Exercise: density, net spin moment per atom, Fermi velocity and degree of spin polarisation near the Fermi level of crystals that contain dysprosium

We consider 11 crystals that contain dysprosium. For each of them, density, net spin moment per atom, Fermi velocity and degree of spin polarisation near the Fermi level were calculated with PBE, using VASP.

```
crystal     structure  density (g/cm³)  net moment per atom (μB)  mean Fermi velocity (×10⁵ m/s)  degree of spin polarisation (%)
KDyS2            R-3m            4.191                     1.250                            0.56                              100
NaDyS2           R-3m            4.505                     1.250                            0.58                              100
LiDyS2           R-3m            4.745                     1.250                            0.60                              100
DyAgS2           R-3m            6.482                     1.249                            0.68                               96
DyGa2          P6/mmm            7.658                     1.586                            0.86                               87
DyZn        CsCl type            8.017                     2.337                            0.82                               80
DyBi        NiAs type            9.154                     2.352                            0.82                               82
DyBi        rock salt            9.401                     2.387                            0.66                               92
DyBi        CsCl type           10.087                     2.289                            0.98                               84
DyPdBi   half-Heusler           10.209                     1.594                            0.58                               91
DyPtBi   half-Heusler           12.079                     1.606                            0.58                               91
```

There is a general trend between the density and the net spin moment per atom. It is not strict, but a higher density mostly means a larger net spin moment per atom. An example against the trend is DyPdBi compared with DyZn. With 10.209 g/cm³ against 8.017 g/cm³, DyPdBi has the higher density. Its net spin moment per atom, however, is smaller: 1.594 μB against 2.337 μB.

Next, compare DyPtBi with DyBi (NiAs type). This comparison also goes against the tendency. The density is 12.079 g/cm³ for DyPtBi and 9.154 g/cm³ for DyBi (NiAs type), so the density of DyPtBi is higher. The net spin moment per atom is 1.606 μB for DyPtBi and 2.352 μB for DyBi (NiAs type). Thus the net spin moment per atom of DyPtBi is smaller than that of DyBi (NiAs type). The mean density depends on the group. It is 4.981 g/cm³ for the 4 crystals that contain sulfur. It is 9.515 g/cm³ for those that do not. Look at the column for the density. Its largest entry, 12.079 g/cm³, is that of DyPtBi. Its smallest entry, 4.191 g/cm³, is that of KDyS2.